Using CP2K 2026.2 with PBE+D3, we computed lattice parameter c, minimum direct gap and density for 6 crystals of space group P3m1 that contain hydrogen. The values follow. The mean atomic mass is taken from the formula rather than computed.

```
crystal,c (Å),minimum direct gap (eV),mean atomic mass (u),density (g/cm³)
CaAlSiH,4.645,1.33,24.04,2.337
CaGaSiH,4.689,1.32,34.72,3.419
CaGaGeH,4.726,0.85,45.86,4.340
CaGaSnH,4.878,0.80,57.38,4.693
SrAlSiH,4.895,1.40,35.92,3.177
BaAlSiH,5.186,1.34,48.35,3.850
```

- With 5.186 Å, BaAlSiH tops the table in lattice parameter c. At the bottom is CaAlSiH, with 4.645 Å.
- Crystals whose mean atomic mass is higher tend to have a larger lattice parameter c as well.
- This does not hold for CaGaGeH and SrAlSiH. Although CaGaGeH has the higher mean atomic mass (45.86 u against 35.92 u), its lattice parameter c of 4.726 Å is smaller than the 4.895 Å of SrAlSiH.
- In the series CaGaSiH 4.689 Å, CaGaGeH 4.726 Å, CaGaSnH 4.878 Å, the lattice parameter c increases with each step down the group.